Band gap, effective electron mass and formation energy of crystals that contain potassium

This table gives band gap, effective electron mass and formation energy for 16 crystals that contain potassium. The values are not measured. They were calculated with r2SCAN, using VASP. Only the mean atomic mass does not come from the calculations. It is computed from the formula.

| crystal | structure | band gap (eV) | electron mass (mₑ) | formation energy (eV/atom) | mean atomic mass (u) |
|---|---|---|---|---|---|
| K2NaAlF6 | Fm-3m | 8.2 | 0.5 | -3.4986 | 24.2 |
| KClF4 | I4/mcm | 4.0 | 1.6 | -1.5650 | 25.1 |
| K2CdCl4 | I4/mmm | 3.9 | 0.5 | -1.8401 | 47.5 |
| K3SiCl7 | P4/mbm | 3.9 | 1.0 | -1.7706 | 35.8 |
| KNaTeO3 | P3 | 3.9 | 1.4 | -1.6326 | 39.6 |
| KZr2AlO6 | Amm2 | 3.6 | 0.6 | -3.0899 | 34.5 |
| KLaTiO4 | P4/nmm | 2.9 | 0.9 | -3.3135 | 41.4 |
| K2TaNbO6 | R3m | 2.6 | 0.6 | -2.8877 | 44.8 |
| K2PtCl6 | Fm-3m | 2.0 | 0.7 | -1.4432 | 54.0 |
| CsKAgSbCl6 | F-43m | 1.6 | 0.4 | -1.4589 | 61.4 |
| RbKSn2O3 | R-3m | 1.4 | 0.3 | -1.6188 | 58.6 |
| KSbS2 | R-3m | 1.2 | 0.3 | -0.7941 | 56.2 |
| KPb2BiO6 | I-42m | 1.2 | 2.8 | -1.1403 | 75.8 |
| RbKSnI6 | Pc | 1.1 | 0.6 | -1.1627 | 111.6 |
| KTcS4 | I4_1/a | 0.7 | 1.2 | -0.5923 | 44.1 |
| KLiBi2O6 | R32 | 0.3 | 1.0 | -1.2207 | 56.0 |

When the crystals are compared by formation energy, those with a higher formation energy mostly have a smaller band gap. Compare KClF4 and KLaTiO4. KClF4 has the higher formation energy, -1.5650 eV/atom against -3.3135 eV/atom. Its band gap, however, is larger: 4.0 eV against 2.9 eV. Of all crystals in the table, K2NaAlF6 has the largest band gap and KLiBi2O6 the smallest.